## Maximum gap near the Fermi level, maximum shift of a host atom and outward shift of the neighbours across phosphorus vacancies

The table collects PBE results from VASP for the maximum gap near the Fermi level, maximum shift of a host atom and outward shift of the neighbours of 8 phosphorus vacancies.

```
crystal,crystal structure,defect,max. gap near the Fermi level (eV),max. shift of a host atom (Å),mean outward shift of neighbours (Å)
B2PN,P-4m2,"P vacancy, cell of 31 atoms",0.7,0.4,-0.27
GaInAsP,R3m,"P vacancy, cell of 27 atoms",0.7,0.4,-0.20
AlGa4P5,Imm2,"P vacancy (next to 2 Al and 2 Ga), cell of 29 atoms",0.6,0.2,-0.20
Al5GaP6,Cm,"P vacancy (site 5 of 6), cell of 35 atoms",1.0,0.2,-0.17
GaP,zinc blende,"P vacancy, cell of 31 atoms",1.0,0.2,-0.16
AlGa2P3,P3m1,"P vacancy (site 4 of 6), cell of 35 atoms",0.6,0.2,-0.19
GaInP2,R3m,"P vacancy (next to 1 Ga and 3 In), +1.5% biaxial strain in the (0001) plane, cell of 27 atoms",0.9,0.4,-0.18
In5SbP4,R3m,"P vacancy (site 1 of 4), cell of 29 atoms",0.2,0.4,-0.25
```

The P vacancy in GaP has the largest outward shift of the neighbours in the table (−0.16 Å), and the P vacancy in B2PN has the smallest outward shift of the neighbours (−0.27 Å). The outward shift of the neighbours and the maximum gap near the Fermi level follow a common tendency, with a larger outward shift of the neighbours generally going with a larger maximum gap near the Fermi level. Compared with the P vacancy in B2PN, the P vacancy in AlGa4P5 has a larger outward shift of the neighbours (−0.20 Å against −0.27 Å) but a smaller maximum gap near the Fermi level (0.6 eV against 0.7 eV), contrary to the trend.